Results for crystals of space group Cm, band gaps

For 6 crystals of space group Cm, I calculated band gaps with r2SCAN+D3(BJ) in VASP 6.6.1, and the table collects them. Before these runs, all structures were relaxed with r2SCAN. The column for mean atomic mass doesn't depend on the calculations at all, only on the formula.

| crystal | mean atomic mass (u) | band gap (eV) |
|---|---|---|
| Ga6As5P | 68.7 | 1.14 |
| Bi3SbTe3Se3 | 136.8 | 0.70 |
| In6As5P | 91.2 | 0.22 |
| Al5In2As6P | 60.4 | 1.64 |
| Al3GaIn2As3P3 | 58.2 | 1.75 |
| Al6As5P | 47.3 | 1.78 |

By and large, the band gap is smaller for crystals whose mean atomic mass is higher. Compare Bi3SbTe3Se3 with In6As5P: Bi3SbTe3Se3 has the higher mean atomic mass, 136.8 u against 91.2 u, while its band gap of 0.70 eV is larger than the 0.22 eV of In6As5P. Each heavier member of the group gives a smaller value of band gap: Al6As5P 1.78 eV, Ga6As5P 1.14 eV, In6As5P 0.22 eV.